The table below lists 16 point defects in crystals that contain nitrogen with their change in volume per atom and density of states near the Fermi level, all calculated with PBE in the unnamed code.

```
crystal     crystal structure                                                             defect  change in volume (%)  DOS within 0.4 eV of the Fermi level (states/eV per atom)
Hf4C3N                   R-3m                 6.25% Zr, −0.5% biaxial strain in the (0001) plane                  0.14                                                        0.2
HfTi2N3                  P2/m                                                            16.7% C                  1.08                                                        0.4
TiNb4N5                I4/mmm                                         Ta-doped, cell of 50 atoms                  0.04                                                        0.5
Hf2Nb3WN6                P3m1                                         Ta-doped, cell of 48 atoms                  0.14                                                        0.3
Hf3InN4                 Pm-3m                                          O-doped, cell of 32 atoms                  0.56                                                        0.3
AlGa2PN2                 P3m1                                          O-doped, cell of 36 atoms                  1.29                                                        0.1
W2MoN3                   P3m1                                                           6.25% Zr                  1.28                                                        0.7
In2AsN                    R3m  C-doped, −2% biaxial strain in the (0001) plane, cell of 28 atoms                  0.51                                                        0.2
Hf3TiC2N2                P4mm                                          F-doped, cell of 32 atoms                  1.29                                                        0.3
Ga6SbAs3PN                 Cm                                         Ge-doped, cell of 48 atoms                 -0.04                                                        0.1
WN                    WC type                                          V-doped, cell of 36 atoms                 -0.85                                                        0.5
TaMoCN                   P3m1                                                              25% O                  0.94                                                        0.4
AlGaPN                    R3m                                         Si-doped, cell of 28 atoms                  0.11                                                        0.2
TaWN2                    Pmm2                                                            16.7% C                  0.32                                                        0.3
HfTaCr4N6                P3m1                                                           8.33% Ru                  0.75                                                        0.6
VMoN2                P6_3/mmc                                          W-doped, cell of 32 atoms                  1.15                                                        0.3
```

Knowing the density of states near the Fermi level of a crystal here tells us little about its change in volume per atom. The 3 crystals that contain molybdenum have a mean change in volume per atom of 1.12 %, while the others have a mean of 0.41 %.